# Calculated bulk modulus, shear modulus and Poisson's ratio for crystals of three elements

We calculated the bulk modulus, shear modulus and Poisson's ratio of 14 crystals of three elements with PET-OMat-S. The calculations were run in UPET, and the results are collected in the table below.

```json
[
  {"crystal": "Si7Ge3Sn4", "structure": "Imm2", "bulk modulus (GPa)": 59.87, "shear modulus (GPa)": 37, "Poisson's ratio": 0.246},
  {"crystal": "Cd5SeS4", "structure": "Cm", "bulk modulus (GPa)": 51.13, "shear modulus (GPa)": 17, "Poisson's ratio": 0.349},
  {"crystal": "ZrTi3Si4", "structure": "Pm", "bulk modulus (GPa)": 142.14, "shear modulus (GPa)": 89, "Poisson's ratio": 0.240},
  {"crystal": "HfV3O8", "structure": "Immm", "bulk modulus (GPa)": 217.42, "shear modulus (GPa)": 105, "Poisson's ratio": 0.291},
  {"crystal": "GaIn3N4", "structure": "P-43m", "bulk modulus (GPa)": 128.34, "shear modulus (GPa)": 66, "Poisson's ratio": 0.281},
  {"crystal": "SrCoF6", "structure": "R-3m", "bulk modulus (GPa)": 50.40, "shear modulus (GPa)": 15, "Poisson's ratio": 0.361},
  {"crystal": "HgPdSi2", "structure": "Cmcm", "bulk modulus (GPa)": 86.92, "shear modulus (GPa)": 9, "Poisson's ratio": 0.448},
  {"crystal": "NaCuSe", "structure": "P4/nmm", "bulk modulus (GPa)": 41.41, "shear modulus (GPa)": 20, "Poisson's ratio": 0.292},
  {"crystal": "Al3In2P5", "structure": "R3m", "bulk modulus (GPa)": 71.99, "shear modulus (GPa)": 39, "Poisson's ratio": 0.272},
  {"crystal": "MgCdTe2", "structure": "P3m1", "bulk modulus (GPa)": 34.77, "shear modulus (GPa)": 13, "Poisson's ratio": 0.337},
  {"crystal": "Cu3Pd3Sn2", "structure": "R3m", "bulk modulus (GPa)": 127.61, "shear modulus (GPa)": 18, "Poisson's ratio": 0.433},
  {"crystal": "WMoO6", "structure": "P6/mmm", "bulk modulus (GPa)": 161.38, "shear modulus (GPa)": 106, "Poisson's ratio": 0.231},
  {"crystal": "TiMoN", "structure": "I4_1md", "bulk modulus (GPa)": 203.36, "shear modulus (GPa)": 75, "Poisson's ratio": 0.336},
  {"crystal": "TaNbN2", "structure": "P4/mmm", "bulk modulus (GPa)": 280.97, "shear modulus (GPa)": 64, "Poisson's ratio": 0.395}
]
```

As a rule, crystals with a higher bulk modulus also have a higher shear modulus, though the tendency is not strict. One exception is HgPdSi2. Its bulk modulus is higher than that of NaCuSe (86.92 GPa against 41.41 GPa), yet its shear modulus is lower (9 GPa against 20 GPa).

The same departure from the tendency also appears for TaNbN2 and ZrTi3Si4: the bulk modulus of TaNbN2 is higher (280.97 GPa versus 142.14 GPa), but its shear modulus is lower, at 64 GPa compared with 89 GPa. A similar bulk modulus does not guarantee a similar shear modulus. For GaIn3N4 and Cu3Pd3Sn2 the bulk modulus is 128.34 GPa and 127.61 GPa, while the shear modulus is 66 GPa and 18 GPa.